## Distance to the site's neighbours and change in volume per atom of point defects in crystals that contain cadmium, calculated values

I computed the distance to the site's neighbours and change in volume per atom for 10 point defects in crystals that contain cadmium with MACE-MPA-0, using MACE, and collect the results in the following table.

```
crystal,crystal structure,defect,mean distance to neighbours (Å),change in volume (%)
HgCdSe2,Pmn2_1,25% Bi,2.9266,4.262
CdS,zinc blende,"Na-doped, cell of 32 atoms",2.6773,1.068
ThCd2,P6/mmm,16.7% In,2.9500,0.599
Mg2Zn3CdO6,P3m1,8.33% Ga,2.0708,0.356
Zn5CdSe3S3,P3m1,5% Ga,2.4367,0.166
CdHgTeS,P-4m2,12.5% Ga,2.5472,-0.833
Zn4Cd2Te3Se3,P3m1,16.7% Al,2.4646,-0.880
ZnCdHg2Te4,Pmm2,6.25% As,2.5529,-1.647
CdFeO2,R-3m,25% N,2.2598,-2.173
ZnCdGeSnO6,R3,"Al-doped, cell of 40 atoms",1.9488,-3.272
```

Crystals with a larger distance to the site's neighbours mostly have a larger change in volume per atom as well. The tendency does not hold for ZnCdHg2Te4 with 6.25% As and Mg2Zn3CdO6 with 8.33% Ga: although the distance to the site's neighbours of ZnCdHg2Te4 with 6.25% As (2.5529 Å) is larger than that of Mg2Zn3CdO6 with 8.33% Ga (2.0708 Å), the change in volume per atom of ZnCdHg2Te4 with 6.25% As (-1.647 %) is smaller than that of Mg2Zn3CdO6 with 8.33% Ga (0.356 %).

Averaged over the 3 crystals that contain oxygen, the distance to the site's neighbours is 2.0931 Å. The remaining crystals average 2.6508 Å. Among these crystals, the distance to the site's neighbours of ThCd2 with 16.7% In is largest, at 2.9500 Å, while that of Al-doped ZnCdGeSnO6 is smallest, at 1.9488 Å.